Longitudinal speed of sound, Debye temperature and shear modulus for a set of crystals that contain manganese

Calculations with MACE-MPA-0 in MACE provided the longitudinal speed of sound, Debye temperature and shear modulus of 19 crystals that contain manganese, which are summarized in the table below. Note on the table: the mean atomic mass follows from the formula and is not an output of the calculations. It should be kept in mind that these calculations do not establish whether each crystal can actually be made. Some are known only as computed structures.

| crystal | structure | longitudinal speed of sound (km/s) | mean atomic mass (u) | elastic Debye temperature (K) | shear modulus (GPa) |
|---|---|---|---|---|---|
| MgMnSO | Cm | 6.0 | 31.83 | 336.7 | 21 |
| MnCu3Sb2 | P4mm | 3.6 | 81.52 | 234.0 | 26 |
| MnCo2Pb | Heusler | 4.7 | 95.00 | 326.6 | 62 |
| Ti2MnFe | P4/mmm | 6.6 | 51.63 | 503.0 | 83 |
| Mn2Al | I4/mmm | 6.4 | 45.62 | 527.7 | 85 |
| MnCoGe2 | C2/m | 4.9 | 64.78 | 406.6 | 69 |
| Mn3Si | P6_3/mmc | 5.2 | 48.22 | 315.1 | 31 |
| MnZnTe2 | C2/m | 3.6 | 93.88 | 220.9 | 24 |
| YMn6SiGe2Sn3 | P-6m2 | 5.1 | 72.92 | 402.7 | 72 |
| MnMoAsP | P3m1 | 6.2 | 64.20 | 498.5 | 100 |
| MnFe3B4 | Pm | 7.9 | 33.21 | 794.5 | 162 |
| Ti2MnAl2FeNi2 | P-4m2 | 6.3 | 47.23 | 506.6 | 79 |
| MnFe2CoB2 | Fmm2 | 6.9 | 41.20 | 690.1 | 147 |
| MnSnO3 | R3c | 6.6 | 44.33 | 483.6 | 67 |
| Nb2MnFe | P4/mmm | 5.9 | 74.15 | 394.2 | 70 |
| MnAlFeAu | F-43m | 4.6 | 83.68 | 288.9 | 43 |
| MnZnAlCu | P4mm | 5.3 | 52.71 | 393.2 | 52 |
| MnPtGe | P4_2/mmc | 3.9 | 107.55 | 202.3 | 24 |
| LiMn2InTe4 | I-42m | 3.1 | 92.75 | 157.2 | 11 |

There is a general tendency for the Debye temperature to be higher in crystals whose shear modulus is higher. Not every pair follows the rule. For MnCu3Sb2 the shear modulus is 26 GPa and for MgMnSO it is 21 GPa, yet the Debye temperature of MnCu3Sb2 (234.0 K) is lower than that of MgMnSO (336.7 K). Among these crystals, MnFe3B4 has the highest shear modulus (162 GPa), while LiMn2InTe4 has the lowest (11 GPa). Crystals that contain iron, of which there are 6, show a mean shear modulus of 97 GPa, while the other crystals average 50 GPa.